Calculated density of states near the Fermi level and volume per atom of crystals of space group Cmmm

For 18 crystals of space group Cmmm, the table gives the density of states near the Fermi level and volume per atom, as calculated with PBE in SIESTA 5.4.2. Mean atomic mass: taken from the formula, not from the calculations. PBE: volumes usually slightly too large, densities slightly too low.

```
crystal  mean atomic mass (u)  DOS within 0.2 eV of the Fermi level (states/eV per atom)  volume per atom (Å³)
ZrNiH2                   38.0                                                       0.47                 8.982
Mn2AlB2                  31.7                                                       0.51                 9.127
Mg2TiB6                  17.9                                                       0.22                 9.299
MnCrO4                   28.5                                                       0.28                 9.501
LuMg2B6                  32.0                                                       0.18                10.261
ZrTi3N4                  36.4                                                       0.44                10.336
YMg2B6                   22.5                                                       0.19                10.624
ScTi3C4                  29.6                                                       0.28                10.770
TiCrN                    38.0                                                       0.91                11.077
PtIrO4                   75.2                                                       0.71                11.108
Ta3NbC4                  85.5                                                       0.34                11.246
TiWN                     81.9                                                       0.63                12.437
YZnNi4                   64.8                                                       0.70                14.132
AgPt3                   173.3                                                       0.93                15.929
RuSnS4                   58.0                                                       0.63                21.186
MoSnS4                   57.1                                                       0.56                22.005
GePbS4                   68.0                                                       0.68                24.742
GaIn7                   109.2                                                       0.46                26.860
```

Crystals with a higher density of states near the Fermi level mostly have a higher mean atomic mass as well. TiCrN and GaIn7 go against this. TiCrN has the higher density of states near the Fermi level (0.91 states/eV per atom against 0.46 states/eV per atom), yet its mean atomic mass is lower: 38.0 u against 109.2 u. Mean density of states near the Fermi level: 0.20 states/eV per atom for the 3 crystals that contain magnesium, 0.57 states/eV per atom for the rest. Of all entries, AgPt3 has the highest density of states near the Fermi level and LuMg2B6 the lowest: 0.93 states/eV per atom and 0.18 states/eV per atom.